Surface energy, density of states near the Fermi level, work function and mean nearest-neighbour distance of films with (010) faces, a worked exercise

Here 17 films with (010) faces are set out with their surface energy, density of states near the Fermi level, work function and mean nearest-neighbour distance. None of these figures is measured: each was computed with PBE in the unnamed code.

| crystal | crystal structure | film | surface energy (J/m²) | DOS within 0.2 eV of the Fermi level (states/eV per atom) | work function (eV) | mean nearest-neighbour distance (Å) |
|---|---|---|---|---|---|---|
| BaCa5(010) | C2/m | 12.0 Å | 0.51 | 1.4 | 2.826 | 3.939 |
| Nb2VSn(010) | Ama2 | 3.7 Å | 1.93 | 1.2 | 4.602 | 2.561 |
| Ta2Mo3(010) | Fmmm | 6.9 Å | 2.70 | 1.0 | 4.729 | 2.720 |
| CoAgSn2(010) | Pmn2_1 | 6.9 Å | 0.58 | 0.9 | 4.401 | 2.656 |
| Ta2AsP(010) | Imm2 | 5.1 Å | 2.59 | 0.8 | 4.519 | 2.502 |
| FeNi(010) | Cmmm | 10.8 Å | 2.23 | 0.8 | 4.609 | 2.485 |
| GaCoCuAs(010) | Pmn2_1 | 5.8 Å | 1.45 | 0.8 | 4.438 | 2.429 |
| TiAl4W(010) | Amm2 | 9.6 Å | 1.71 | 0.7 | 4.314 | 2.692 |
| VW2N3(010) | Amm2 | 5.7 Å | 2.11 | 0.6 | 4.495 | 2.056 |
| CaSb2(010) | P2_1/m | 10.7 Å | 0.55 | 0.6 | 3.993 | 3.030 |
| TiPtSi2(010) | Pmc2_1 | 14.0 Å | 1.29 | 0.6 | 4.757 | 2.423 |
| TiNbO4(010) | Cmmm | 10.2 Å | 0.47 | 0.6 | 4.223 | 1.946 |
| NiPtSiGe(010) | P2_1/m | 5.4 Å | 1.36 | 0.6 | 4.686 | 2.325 |
| TaNb2N3(010) | Amm2 | 7.4 Å | 2.92 | 0.6 | 4.183 | 2.148 |
| W2MoN3(010) | Cm | 8.6 Å | 1.74 | 0.5 | 4.434 | 2.122 |
| Zr2Ti2VN5(010) | Immm | 8.8 Å | 1.24 | 0.5 | 2.694 | 2.112 |
| Ni2SiGe(010) | P2_1/m | 6.8 Å | 1.58 | 0.4 | 4.620 | 2.284 |

No crystal in the table exceeds the mean nearest-neighbour distance of BaCa5(010), which is 3.939 Å, and none falls below that of TiNbO4(010), which is 1.946 Å. The density of states near the Fermi level and the mean nearest-neighbour distance broadly rise together: the crystals with a higher density of states near the Fermi level are, for the most part, those with a larger mean nearest-neighbour distance. Compare FeNi(010) with CaSb2(010). The density of states near the Fermi level of FeNi(010) is higher (0.8 states/eV per atom against 0.6 states/eV per atom), while its mean nearest-neighbour distance is smaller (2.485 Å against 3.030 Å).